Density of states near the Fermi level, formation energy and volume per atom of crystals that contain copper

The table below gives the calculated density of states near the Fermi level, formation energy and volume per atom of 11 crystals that contain copper, obtained with LDA in SIESTA. The mean atomic mass is not a calculated result but follows from the formula.

\begin{tabular}{lrrrrr}
\hline
crystal & structure & DOS within 0.2 eV of the Fermi level (states/eV per atom) & mean atomic mass (u) & formation energy (eV/atom) & volume per atom (Å³) \\
\hline
HfTiCuSb3 & Pmm2 & 0.631 & 109 & -0.3386 & 19.8 \\
Ni2Cu5 & C2/m & 0.497 & 62 & 0.0182 & 10.6 \\
LiNi3Cu3Sn & Amm2 & 0.474 & 62 & -0.0213 & 11.8 \\
BaCu2AsP & I4mm & 0.445 & 74 & -0.5686 & 18.6 \\
NiCu2Sn & Heusler & 0.411 & 76 & 0.0678 & 13.0 \\
TaCuS3 & Amm2 & 0.411 & 68 & -0.7151 & 16.8 \\
Al3NiCuRu & Amm2 & 0.397 & 51 & -0.5745 & 12.3 \\
AlCuW & Imma & 0.306 & 91 & -0.1475 & 12.9 \\
ZrZnCu2 & Heusler & 0.297 & 71 & -0.2901 & 13.6 \\
SrCuO2 & P4/mmm & 0.183 & 46 & -2.0990 & 12.6 \\
Al2CoCu & Cmme & 0.110 & 44 & -0.4620 & 11.7 \\
\hline
\end{tabular}

HfTiCuSb3 has the largest volume per atom in the table (19.8 Å³), and Ni2Cu5 the smallest volume per atom (10.6 Å³). The volume per atom generally follows the mean atomic mass: where one is higher, the other is usually larger.

The tendency does not hold for AlCuW against TaCuS3: the mean atomic mass is higher for AlCuW (91 u against 68 u), whereas its volume per atom is smaller (12.9 Å³ against 16.8 Å³). A second case of this kind involves Ni2Cu5 and SrCuO2: with a mean atomic mass of 62 u against 46 u, Ni2Cu5 has the higher mean atomic mass of the two, but a volume per atom of 10.6 Å³, which is smaller than the 12.6 Å³ found for SrCuO2.